Point defects in crystals that contain oxygen: maximum gap near the Fermi level and maximum atomic spin moment

This data set holds 7 point defects in crystals that contain oxygen with their maximum gap near the Fermi level and maximum atomic spin moment, all calculated with HSEsol using VASP. Before these calculations, all structures were relaxed with PBE.

| crystal | crystal structure | defect | max. gap near the Fermi level (eV) | max. spin moment of an atom (μB) |
|---|---|---|---|---|
| LaLuSO2 | P3m1 | Ca-doped, +1.5% biaxial strain in the (0001) plane, cell of 35 atoms | 3.05 | 0.2 |
| NbPO5 | P4/nmm | Nb vacancy, cell of 27 atoms | 2.00 | 1.5 |
| BPO4 | I-4 | Sn-doped, cell of 30 atoms | 5.25 | 0.2 |
| BaSrTi2O6 | Imm2 | Ti vacancy, cell of 29 atoms | 2.48 | 0.5 |
| Li6BrClO2 | P4/mmm | Li vacancy (10-fold site), cell of 29 atoms | 5.04 | 0.4 |
| LaNbO4 | I4_1/a | Sn-doped, cell of 24 atoms | 5.09 | 0.1 |
| Zn3CdO4 | P3m1 | Zn vacancy (site 1 of 3), cell of 31 atoms | 1.06 | 0.4 |

At the two ends of the range of maximum atomic spin moment stood the Nb vacancy in NbPO5 with 1.5 μB and Sn-doped LaNbO4 with 0.1 μB. In most pairs of crystals, the one with the larger maximum atomic spin moment had the smaller maximum gap near the Fermi level. Not every pair followed it. The Ti vacancy in BaSrTi2O6 had a larger maximum atomic spin moment than the Zn vacancy in Zn3CdO4 (0.5 μB against 0.4 μB), but a maximum gap near the Fermi level of 2.48 eV, which was larger than the 1.06 eV of the Zn vacancy in Zn3CdO4.